Results for crystals that contain tin: density and density of states near the Fermi level

The density and density of states near the Fermi level of 14 crystals that contain tin were computed with the unnamed code, using r2SCAN, and are shown in the following table.

| crystal | structure | density (g/cm³) | DOS within 0.2 eV of the Fermi level (states/eV per atom) |
|---|---|---|---|
| Cu2AgSn | Amm2 | 9.3 | 0.25 |
| Ni2CuAu3Sn2 | Amm2 | 12.5 | 0.45 |
| Cu5AgSn2 | Pmm2 | 9.2 | 0.24 |
| AgAuSn | R3m | 11.5 | 0.31 |
| Cu2AuSn | Amm2 | 11.5 | 0.25 |
| Cu3Sn | Fm-3m | 9.1 | 0.20 |
| Co2NiCuSn4 | C2/m | 8.6 | 0.58 |
| Cu4PdSn | C2 | 9.7 | 0.30 |
| ZnPtSn8 | C222 | 8.1 | 0.40 |
| InAu2SnSb | P3m1 | 10.2 | 0.43 |
| Zn6GeSn | Pmm2 | 6.9 | 0.31 |
| Ge5Sn3 | R3m | 5.4 | 0.09 |
| AgSn3 | I4/mmm | 7.8 | 0.45 |
| AgAuSn | I4/mmm | 11.6 | 0.34 |

For this set of crystals, the density of states near the Fermi level and the density appear to vary independently of each other. The density of states near the Fermi level ranges from 0.09 states/eV per atom for Ge5Sn3 to 0.58 states/eV per atom for Co2NiCuSn4.